Data for crystals of four elements: formation energies

I used Quantum ESPRESSO with PBEsol to calculate the formation energies of 17 crystals of four elements. The table collects the results. The mean atomic mass is listed for reference and follows from the formula alone.

```
crystal      structure  formation energy (eV/atom)  mean atomic mass (u)
K2S3N2O3            Pm                      -0.526                 25.04
CaSc2ZrO6       P2_1/c                      -3.326                 31.72
SiGeS2O2            C2                      -1.328                 32.81
HfV2SiO8           I-4                      -2.712                 36.37
KTi2BiO6          Pmm2                      -2.538                 43.98
Al3Ga3As2P4       Pmm2                      -0.444                 46.99
InBTeF4          F-43m                      -1.945                 47.03
SiGePb2O8          I-4                      -1.523                 53.59
Mg4Te2SeS           Pm                      -1.032                 57.93
LiNbBi2O6           Pm                      -1.826                 61.38
FeCoNiPd          Pmmm                      -0.017                 69.97
Zn3HgTeS3           Cm                      -0.494                 77.56
Cs4AgRhC4        P-3m1                       0.231                 79.05
Si2Ge4SnPb        Fmm2                       0.163                 84.07
Ga2In3Sb4As       Imm2                      -0.093                104.59
CuAuICl           Pmm2                      -0.114                105.72
BiSbTe2Se           C2                      -0.108                132.98
```

The mean atomic mass tends to grow with the formation energy, with some exceptions. I note K2S3N2O3 and InBTeF4 as one departure from the rule. The formation energy of K2S3N2O3 (-0.526 eV/atom) is higher than that of InBTeF4 (-1.945 eV/atom), and still its mean atomic mass, 25.04 u, is lower than 47.03 u. The tendency likewise fails for Al3Ga3As2P4 and LiNbBi2O6. With -0.444 eV/atom, Al3Ga3As2P4 has the higher formation energy of the two (LiNbBi2O6: -1.826 eV/atom), and still its mean atomic mass of 46.99 u is lower than the 61.38 u of LiNbBi2O6. A mean formation energy of -1.968 eV/atom is found for the 7 crystals that contain oxygen, against -0.385 eV/atom for the remaining ones.